## Calculated density and mean nearest-neighbour distance of crystals that contain zirconium

The table below lists the density and mean nearest-neighbour distance of 8 crystals that contain zirconium, as calculated with SevenNet-0 in SevenNet 0.13.0. The mean atomic mass listed for each crystal is fixed by its formula rather than computed.

```
crystal     structure  density (g/cm³)  mean atomic mass (u)  mean nearest-neighbour distance (Å)
CaZrAl2Se6      I-42m            4.867                 65.91                                2.603
ZrSe2            Pbcn            5.270                 83.06                                2.671
Zr2HfGeO8        C222            5.665                 46.80                                2.005
ZrTi3N4          Cmmm            5.831                 36.36                                2.150
ZrTaSi4          Pmma            6.675                 64.09                                2.565
Zr6NiTe2        P-62m            7.439                 95.69                                2.821
Zr2HfTi3N6       C2/m            7.482                 49.05                                2.142
ZrHfCrN3         I4mm            8.957                 60.62                                2.203
```

In general, the mean nearest-neighbour distance is larger where the mean atomic mass is higher. Compare Zr2HfGeO8 and ZrTi3N4: the mean atomic mass is higher for Zr2HfGeO8 (46.80 u against 36.36 u), whereas the mean nearest-neighbour distance of Zr2HfGeO8 is smaller (2.005 Å against 2.150 Å). This does not follow the tendency. Of the crystals listed, Zr6NiTe2 has the largest mean nearest-neighbour distance, 2.821 Å, and Zr2HfGeO8 has the smallest mean nearest-neighbour distance, 2.005 Å.